### Computed values for crystals that contain antimony: minimum optical phonon frequency, elastic constant C13, bulk modulus and volume per atom

The following table gathers 15 crystals that contain antimony. For each of them, the minimum optical phonon frequency, elastic constant C13, bulk modulus and volume per atom were obtained by calculation with PBE in VASP.

| crystal | min. optical phonon at Γ (cm⁻¹) | C13 (GPa) | bulk modulus (GPa) | volume per atom (Å³) |
|---|---|---|---|---|
| LuY2Ni3Sb3 (P3m1) | 75.82 | 59.5 | 92.89 | 21.1 |
| Al4Sb2AsP (P-42m) | 73.58 | 43.6 | 59.91 | 26.0 |
| GaIr2Sb (P-6m2) | 86.75 | 122.9 | 164.73 | 18.4 |
| NaSbSeS (R3m) | 62.14 | 22.9 | 39.40 | 24.8 |
| Al3In2SbAs4 (R3m) | 33.33 | 28.6 | 54.82 | 27.2 |
| Al4SbAs2P (R3m) | 48.90 | 32.3 | 64.23 | 24.4 |
| La4BiSb (I4mm) | 50.55 | 32.1 | 49.11 | 33.7 |
| Zr2Rh2BiSb (R3m) | 88.93 | 91.2 | 129.68 | 21.7 |
| Al4SbAs3 (R3m) | 48.17 | 30.8 | 61.28 | 25.1 |
| B6Sb (R-3m) | 159.19 | 49.0 | 160.46 | 10.4 |
| Al4SbAs2P (P-42m) | 85.04 | 47.4 | 64.94 | 24.4 |
| Ga2InSb3 (P6_3mc) | 24.79 | 19.8 | 41.03 | 32.2 |
| LiBeSb (P6_3/mmc) | -83.50 | 8.1 | 38.29 | 19.6 |
| Ga4SbAsP2 (P-42m) | 71.28 | 42.5 | 62.53 | 23.7 |
| In5Sb4As (I-4m2) | 35.20 | 29.5 | 38.49 | 35.1 |

On the whole, the elastic constant C13 is higher where the minimum optical phonon frequency is higher. This is a tendency, not a strict law. NaSbSeS is an exception: its minimum optical phonon frequency is higher than that of Al4SbAs3 (62.14 cm⁻¹ against 48.17 cm⁻¹), yet its elastic constant C13 is lower, 22.9 GPa against 30.8 GPa. Of all the crystals in the table, B6Sb has the highest minimum optical phonon frequency, 159.19 cm⁻¹, and LiBeSb the lowest, -83.50 cm⁻¹. In the table, a negative frequency denotes an imaginary one. Its presence tells us that the structure is not stable in the form considered here.